# Crystals of space group F-43m: mean nearest-neighbour distance, density and density of states near the Fermi level

For 7 crystals of space group F-43m, the mean nearest-neighbour distance, density and density of states near the Fermi level were calculated with LDA, using VASP 6.6.1. The results are collected in the table that follows.

```
crystal   mean nearest-neighbour distance (Å)  density (g/cm³)  DOS within 0.2 eV of the Fermi level (states/eV per atom)
CsKCrF6                                2.0672              3.9                                                      0.824
CsKMoF6                                2.1776              4.2                                                      0.814
CsKWF6                                 2.1907              5.1                                                      1.618
InNi2Au                                2.6335             12.7                                                      0.591
MnGaAgPt                               2.6529             12.4                                                      0.495
CuAgPdSn                               2.7177             10.7                                                      0.311
LiScAuSn                               2.8382              8.7                                                      0.538
```

The spread in mean nearest-neighbour distance is bounded by CsKCrF6, at 2.0672 Å, and LiScAuSn, at 2.8382 Å. Crystals with a higher density of states near the Fermi level tend, on the whole, to have a smaller mean nearest-neighbour distance. The trend fails for CsKWF6 against CsKCrF6: CsKWF6 leads in density of states near the Fermi level (1.618 states/eV per atom against 0.824 states/eV per atom), but its mean nearest-neighbour distance is larger (2.1907 Å against 2.0672 Å). In the series CsKCrF6 2.0672 Å, CsKMoF6 2.1776 Å, CsKWF6 2.1907 Å, only one element changes, moving down a group of the periodic table, and the mean nearest-neighbour distance rises at every step.